### Sheets that contain tellurium, with calculated ionisation energy and electron affinity

Here you will find 8 sheets that contain tellurium, each with its ionisation energy and electron affinity. None of these values are measured. They come from HSE06@PBE calculations run in GPAW. All crystal structures were first relaxed with PBE, and the calculations were then done on those structures.

| crystal | ionisation energy (eV) | electron affinity (eV) |
|---|---|---|
| WTe2 | 4.781 | 3.29 |
| MoTe2 | 4.975 | 3.40 |
| SnSb2Te4 | 5.018 | 4.17 |
| As2Te3 | 5.020 | 4.07 |
| Bi2Te2O | 5.437 | 4.41 |
| Ga2TeS | 6.021 | 3.83 |
| Ga3In3Te2Se4 | 6.076 | 4.07 |
| Re3Te2Se2Br | 6.254 | 4.75 |

The electron affinity ranges from 3.29 eV for WTe2 to 4.75 eV for Re3Te2Se2Br. Across the table, a larger electron affinity tends to go with a higher ionisation energy. Compare SnSb2Te4 with Ga2TeS. Although SnSb2Te4 has the larger electron affinity (4.17 eV, against 3.83 eV), its ionisation energy of 5.018 eV is lower than the 6.021 eV of Ga2TeS. Likewise, the electron affinity of Bi2Te2O (4.41 eV) is larger than the electron affinity of Ga3In3Te2Se4 (4.07 eV), whereas the ionisation energy of Bi2Te2O (5.437 eV) is lower than that of Ga3In3Te2Se4 (6.076 eV).